For 9 crystals of space group Fm-3m, the table gives the longitudinal speed of sound and lattice parameter a. These values come from calculations with MACE-MPA-0+D3(BJ), carried out in MACE 0.3.16.

```
crystal    longitudinal speed of sound (km/s)   a (Å)
Ba2SnPbO6                                 5.4  8.4762
Ba2ZrPdO6                                 5.9  8.2568
BaZr2PbO6                                 6.3  8.4169
Sr2YFeO6                                  6.3  8.1109
RbLiTa2O6                                 6.9  7.9951
BaCaZr2O6                                 7.3  8.3742
Ba2TiSiO6                                 7.6  7.7934
Na2TaNbO6                                 7.7  7.9515
BaCaTi2O6                                 8.2  7.8802
```

The longitudinal speed of sound spans from 5.4 km/s for Ba2SnPbO6 up to 8.2 km/s for BaCaTi2O6. On the whole, crystals with a higher longitudinal speed of sound have a smaller lattice parameter a, though there are exceptions. BaCaZr2O6 does not fit this tendency: its longitudinal speed of sound is higher than that of Sr2YFeO6 (7.3 km/s against 6.3 km/s), yet its lattice parameter a is larger (8.3742 Å against 8.1109 Å).